### Calculated defect formation energy, maximum gap near the Fermi level and maximum atomic spin moment of magnesium vacancies

Calculations with PBEsol in Quantum ESPRESSO provided the defect formation energy, maximum gap near the Fermi level and maximum atomic spin moment of 8 magnesium vacancies, which are summarized in the table below.

| crystal | crystal structure | defect | defect formation energy (eV) | max. gap near the Fermi level (eV) | max. spin moment of an atom (μB) |
|---|---|---|---|---|---|
| Mg2SiGeN4 | P2_1 | Mg vacancy (site 1 of 2), cell of 31 atoms | 6.42 | 2.7 | 0.3 |
| Mg3Al2O6 | R3m | Mg vacancy (site 2 of 3), cell of 43 atoms | 8.48 | 3.0 | 0.5 |
| MgZnO2 | Pmc2_1 | Mg vacancy, cell of 31 atoms | 8.35 | 2.1 | 0.3 |
| MgSiO3 | C2/m | Mg vacancy, cell of 29 atoms | 7.77 | 4.2 | 0.5 |
| Mg3Zn2O5 | R-3m | Mg vacancy (site 2 of 2), cell of 39 atoms | 7.75 | 2.7 | 0.2 |
| MgCO3 | R-3c | Mg vacancy, cell of 39 atoms | 9.18 | 5.0 | 0.1 |
| MgS | P6_3mc | Mg vacancy (site 1 of 2), cell of 31 atoms | 3.15 | 2.6 | 0.4 |
| Mg2SiGeO6 | R3 | Mg vacancy (site 1 of 2), cell of 39 atoms | 8.68 | 4.4 | 0.2 |

The largest maximum gap near the Fermi level in the table belongs to the Mg vacancy in MgCO3, at 5.0 eV, and the smallest to the Mg vacancy in MgZnO2, at 2.1 eV. There is a general tendency for the maximum gap near the Fermi level to be larger in crystals whose defect formation energy is higher. An exception is found in the Mg vacancy in MgZnO2 and the Mg vacancy in Mg2SiGeN4. The defect formation energy is 8.35 eV for the Mg vacancy in MgZnO2 and 6.42 eV for the Mg vacancy in Mg2SiGeN4, so the Mg vacancy in MgZnO2 has the higher defect formation energy, while its maximum gap near the Fermi level, 2.1 eV, is smaller than that of the Mg vacancy in Mg2SiGeN4, 2.7 eV. The defect formation energy is almost equal for the Mg vacancy in MgSiO3 (7.77 eV) and the Mg vacancy in Mg3Zn2O5 (7.75 eV), whereas the maximum gap near the Fermi level is 4.2 eV for the former and 2.7 eV for the latter.

Each defect is taken as neutral, and its energy is computed for atoms exchanged with the pure elements.